Crystals that contain calcium compared by bulk modulus and mean nearest-neighbour distance

Using MACE, the bulk modulus and mean nearest-neighbour distance of 6 crystals that contain calcium were calculated with MACE-MPA-0. The results are set out in the table below.

| crystal | bulk modulus (GPa) | mean nearest-neighbour distance (Å) |
|---|---|---|
| CaCu2GeTe4 (Aem2) | 28.5 | 2.66 |
| CaCoSO (Cmcm) | 76.5 | 2.20 |
| CaZn5CdFe5 (P3m1) | 76.1 | 2.57 |
| BaSrCa2Sb2O (Imm2) | 37.3 | 2.83 |
| CaZn2CdO4 (P3m1) | 97.4 | 2.09 |
| CaZn2O3 (I-4m2) | 96.1 | 2.07 |

By and large, the bulk modulus falls as the mean nearest-neighbour distance rises in this table, so that a larger mean nearest-neighbour distance usually means a lower bulk modulus. An exception is BaSrCa2Sb2O: its mean nearest-neighbour distance is larger than that of CaCu2GeTe4 (2.83 Å against 2.66 Å), yet its bulk modulus is higher (37.3 GPa against 28.5 GPa).